Below are minimum direct gap, mean nearest-neighbour distance and density of 8 crystals that contain carbon, calculated with r2SCAN using the unnamed plane-wave code.

```
crystal,structure,minimum direct gap (eV),mean nearest-neighbour distance (Å),density (g/cm³)
CO2,P3_121,7.213,1.391,3.4
SrC2,C2/m,3.023,1.754,3.2
SnC,R3m,1.040,2.184,6.8
BaMgC4,Cmmm,2.656,1.691,3.0
BaC2,C2/m,2.543,1.822,3.8
CO2,P3_221,7.213,1.391,3.4
HfC,P3m1,1.058,2.160,10.1
K4HfCS6,Imm2,2.376,2.384,2.6
```

Crystals with a larger mean nearest-neighbour distance mostly have a smaller minimum direct gap. An exception: SrC2 has a larger mean nearest-neighbour distance than BaMgC4 (1.754 Å, 1.691 Å), and still its minimum direct gap is larger (3.023 eV, 2.656 eV).